**Calculated ionisation energy, minimum direct gap and electron affinity of films that contain zinc**

What follows is a table of 9 films that contain zinc with their ionisation energy, minimum direct gap and electron affinity, each value calculated with HSE06@PBE in GPAW. Before these calculations, the structures were relaxed with PBEsol.

| crystal | crystal structure | film | ionisation energy (eV) | minimum direct gap (eV) | electron affinity (eV) |
|---|---|---|---|---|---|
| ZnP2(001) | P4_12_12 | 4.6 Å | 5.5 | 2.626 | 3.230 |
| ZnCdTe2(110) | I-42d | 11.1 Å | 5.6 | 2.249 | 3.387 |
| ZnS(10-10) | P6_3mc | 7.6 Å | 5.9 | 2.121 | 3.734 |
| Zn2TeSe(11-20) | P3m1 | 6.2 Å | 6.2 | 2.991 | 3.205 |
| Zn2AsI(11-20) | P3m1 | 4.2 Å | 6.2 | 3.681 | 2.758 |
| Zn2TeS(11-20) | R3m | 4.0 Å | 6.4 | 3.604 | 2.757 |
| ZnCd3Se4(11-20) | P3m1 | 6.3 Å | 6.4 | 2.696 | 3.740 |
| ZnSiN2(100) | Pna2_1 | 5.2 Å | 6.5 | 3.791 | 2.898 |
| MgZn3Se2S2(11-20) | P3m1 | 5.9 Å | 6.7 | 3.564 | 3.121 |

Of all the crystals in the table, ZnSiN2(100) has the largest minimum direct gap, at 3.791 eV, while ZnS(10-10) has the smallest, at 2.121 eV. The minimum direct gap and the electron affinity broadly run against each other here, so that a larger minimum direct gap usually comes with a smaller electron affinity.

ZnCd3Se4(11-20) and ZnCdTe2(110) go against the trend. With a minimum direct gap of 2.696 eV, ZnCd3Se4(11-20) lies above ZnCdTe2(110) at 2.249 eV, while its electron affinity is larger, at 3.740 eV against 3.387 eV. ZnSiN2(100) and Zn2TeS(11-20) go against it too, since ZnSiN2(100) has the larger minimum direct gap (3.791 eV against 3.604 eV) and yet its electron affinity is larger than that of Zn2TeS(11-20) (2.898 eV against 2.757 eV).